A table of density of states near the Fermi level, maximum zone-centre phonon frequency without LO shift and minimum optical phonon frequency for crystals of three elements

The density of states near the Fermi level, maximum zone-centre phonon frequency without LO shift and minimum optical phonon frequency of 11 crystals of three elements were calculated with PBEsol in the unnamed code, and the results are collected in the following table. The mean atomic mass is fixed by the formula, so it is not among the calculated results.

\begin{tabular}{lrrrrr}
\hline
crystal & structure & DOS within 0.2 eV of the Fermi level (states/eV per atom) & max. phonon at Γ, no LO shift (cm⁻¹) & min. optical phonon at Γ (cm⁻¹) & mean atomic mass (u) \\
\hline
TaAgW2 & Cmm2 & 0.62 & 201.74 & 18.6 & 164.1 \\
TaW2Mo3 & P4/mmm & 0.48 & 262.39 & 95.0 & 139.4 \\
Ta2CuRu & I4/mmm & 0.71 & 222.97 & 109.6 & 131.6 \\
AlAuTe2 & P3m1 & 0.27 & 311.32 & 23.8 & 119.8 \\
CdSnSb2 & R3m & 0.22 & 181.16 & 28.9 & 118.7 \\
NbCu2Ir & P4/mmm & 0.95 & 240.93 & 126.2 & 103.1 \\
NiCu2Ag & P2\_1/m & 0.53 & 287.11 & 70.8 & 73.4 \\
HfCoSi2 & Pmmm & 0.56 & 368.98 & -49.1 & 73.4 \\
Nb2SiC & R-3m & 0.67 & 666.35 & 162.1 & 56.5 \\
LiCo2Ge & Heusler & 0.63 & 510.65 & 233.4 & 49.4 \\
TiNbN2 & P4/nmm & 0.43 & 580.96 & 117.0 & 42.2 \\
\hline
\end{tabular}

The maximum zone-centre phonon frequency without LO shift and the mean atomic mass tend to move in opposite directions: where the maximum zone-centre phonon frequency without LO shift is higher, the mean atomic mass is usually lower. TaW2Mo3 and CdSnSb2 go against this tendency. TaW2Mo3 has the higher maximum zone-centre phonon frequency without LO shift (262.39 cm⁻¹ against 181.16 cm⁻¹), yet its mean atomic mass is higher: 139.4 u against 118.7 u. Among the crystals, 3 contain niobium. Their mean maximum zone-centre phonon frequency without LO shift is 496.08 cm⁻¹, against 293.29 cm⁻¹ for the others. A reader working through the table will find that a few phonon frequencies are negative. Each of these represents an imaginary frequency, and so the corresponding structure is not stable in this form.